Table of maximum atomic spin moment, change in volume per atom and distance to the site's neighbours for point defects in crystals that contain selenium

In this experiment 6 point defects in crystals that contain selenium were calculated with PBEsol in VASP 6.6.1, and their maximum atomic spin moment, change in volume per atom and distance to the site's neighbours are set out below.

```
crystal  crystal structure                                                                 defect  max. spin moment of an atom (μB)  change in volume (%)  mean distance to neighbours (Å)
LaCuSeO             P4/nmm                                             Ti-doped, cell of 32 atoms                             0.668                  -1.7                            1.950
VTl3Se4              I-43m                                              P-doped, cell of 32 atoms                             0.154                  -1.5                            2.250
CdSe           zinc blende                                             Mn-doped, cell of 32 atoms                             4.189                  -1.1                            2.503
MgZnSe2                 Cm  Ni-doped, +0.8% biaxial strain in the (10-10) plane, cell of 32 atoms                             1.172                  -0.5                            2.385
MgSe           zinc blende                                             As-doped, cell of 32 atoms                             0.267                   0.5                            2.602
K2Se3                   Cc                                             Sb-doped, cell of 30 atoms                             0.204                   1.7                            2.587
```

Sorting the table by change in volume per atom shows the distance to the site's neighbours increasing for the most part. A departure from this is found for Ni-doped MgZnSe2 and Mn-doped CdSe. Although the change in volume per atom of Ni-doped MgZnSe2 is larger (-0.5 % versus -1.1 %), its distance to the site's neighbours is smaller (2.385 Å versus 2.503 Å). No crystal in the table exceeds As-doped MgSe in distance to the site's neighbours (2.602 Å), and none falls below Ti-doped LaCuSeO (1.950 Å).